Calculated in-plane Young's modulus, electron affinity and mean nearest-neighbour distance across single layers

This table gives the in-plane Young's modulus, electron affinity and mean nearest-neighbour distance of 13 single layers. Every value was computed with PBEsol using VASP.

| crystal | in-plane Young's modulus (N/m) | electron affinity (eV) | mean nearest-neighbour distance (Å) |
|---|---|---|---|
| CdAsO3 | 60.38 | 6.251 | 1.860 |
| MoO2 | 216.73 | 5.690 | 2.024 |
| AlP | 56.56 | 3.115 | 2.264 |
| GaCl3 | 30.27 | 3.911 | 2.366 |
| YClO | 111.40 | 2.298 | 2.473 |
| ScCl3 | 18.92 | 4.221 | 2.477 |
| Mg3Br4Cl2 | 34.69 | 2.400 | 2.573 |
| Mg2Br3Cl | 28.50 | 3.177 | 2.584 |
| Mg3Br5Cl | 34.08 | 2.449 | 2.596 |
| AgBr | 9.76 | 4.555 | 2.704 |
| SbAsTeSe2 | 66.43 | 4.766 | 2.760 |
| ScSbTeSe2 | 66.21 | 5.104 | 2.793 |
| GeSb2Te4 | 89.44 | 4.169 | 2.951 |

Here, in-plane Young's modulus and electron affinity show no consistent connection. The 3 crystals that contain magnesium have a mean electron affinity of 2.675 eV, the others one of 4.408 eV.